Using VASP 6.6.1 with PBEsol, I obtained effective electron mass, band gap and formation energy for 13 crystals of space group Pmm2 that contain oxygen. These are listed in the table. The column with the mean atomic mass comes from the formulas, not from the calculations.

```
crystal,electron mass (mₑ),band gap (eV),mean atomic mass (u),formation energy (eV/atom)
Ba2Sr3CdO6,0.415,1.79,62,-2.439
HfTiSn2O6,0.312,1.44,56,-2.489
ScTaSn2O6,0.334,1.92,56,-2.401
KScSn2O6,0.292,1.57,42,-2.083
Ba3Sn4PbO12,0.345,1.26,64,-2.100
LiScHf2O6,0.735,3.36,50,-3.196
Ca2LaNbO6,0.631,2.30,41,-2.965
Zr2HfSnO8,0.454,2.57,51,-3.087
HfSi2GeO8,0.404,2.78,36,-2.633
CsRb6Na5O12,1.990,1.46,40,-1.031
Zr4TiSn3O16,0.592,1.86,43,-2.786
Ca2Zn2SO3,0.291,1.23,36,-1.817
SrZr2SnO6,0.785,2.83,48,-2.959
```

I find the largest band gap for LiScHf2O6 (3.36 eV) and the smallest for Ca2Zn2SO3 (1.23 eV). The formation energy and the band gap tend to move in opposite directions: a higher formation energy usually comes with a smaller band gap. An exception is ScTaSn2O6: its formation energy (-2.401 eV/atom) is higher than that of HfTiSn2O6 (-2.489 eV/atom), yet its band gap (1.92 eV) is larger than that of HfTiSn2O6 (1.44 eV). Averaged over the 4 crystals that contain hafnium, the band gap is 2.54 eV, against 1.80 eV for the remaining ones.

The band gaps here are from PBEsol, which usually gives smaller values than measurement.